The table below lists the distance to the site's neighbours and change in volume per atom of 10 point defects in crystals that contain germanium. I calculate all values with SevenNet-l3i5 in SevenNet 0.13.0.

```
crystal   crystal structure                      defect  mean distance to neighbours (Å)  change in volume (%)
CaCdGeP2             P6_3mc  Sr-doped, cell of 40 atoms                             3.05                  1.04
CdGeO3                  R-3                    12.5% Sb                             2.43                  1.74
Ni2SiGe              P2_1/m                      25% Co                             2.52                 -0.70
Si2GeN4                Imma   C-doped, cell of 28 atoms                             1.90                  1.19
SiGe13                  R3m                    2.56% Ga                             2.47                 -0.03
GeO2                 P3_121   H-doped, cell of 27 atoms                             1.75                  2.23
LaCrGe3            P6_3/mmc                      25% Sr                             3.21                  0.33
SiGe2Pb               P-4m2  Ga-doped, cell of 32 atoms                             2.52                  0.55
HfGeO4               P6_3mc  Ga-doped, cell of 36 atoms                             1.84                  1.32
Ga4GeO8                C2/m  Se-doped, cell of 39 atoms                             2.42                  2.05
```

As a rule, though not a strict one, a crystal with a larger distance to the site's neighbours has a smaller change in volume per atom. Sr-doped CaCdGeP2 and SiGe13 with 2.56% Ga go against this: Sr-doped CaCdGeP2 has the larger distance to the site's neighbours (3.05 Å against 2.47 Å), yet its change in volume per atom is larger, 1.04 % against -0.03 %.